# Calculated formation energy and net spin moment per atom outside the frozen 4f shells of crystals of space group P4/mmm

The table lists the calculated formation energy and net spin moment per atom outside the frozen 4f shells of 10 crystals of space group P4/mmm, obtained with PBE in VASP 6.6.1.

```
crystal,formation energy (eV/atom),"net moment per atom, without frozen 4f (μB)"
Tm4Ga16Ni3,-0.49,0.000
Sm4Ga16Co3,-0.51,0.000
PrNd3Fe8P8,-0.98,0.000
Tm2In8Co,-0.27,0.000
SmEr3Fe8As8,-0.62,0.000
PrGa3Fe,-0.37,0.129
Nd4Mn2Ga16Co,-0.43,0.170
Tb2CrGa6Ge2,-0.37,0.196
ErMnIn3,-0.16,0.219
TmNi12Pt3,-0.11,0.422
```

As a tendency, a higher formation energy is found together with a larger net spin moment per atom outside the frozen 4f shells. One exception is Nd4Mn2Ga16Co, whose net spin moment per atom outside the frozen 4f shells (0.170 μB) is larger than that of Tm2In8Co (0.000 μB) while its formation energy (−0.43 eV/atom) is lower than that of Tm2In8Co (−0.27 eV/atom).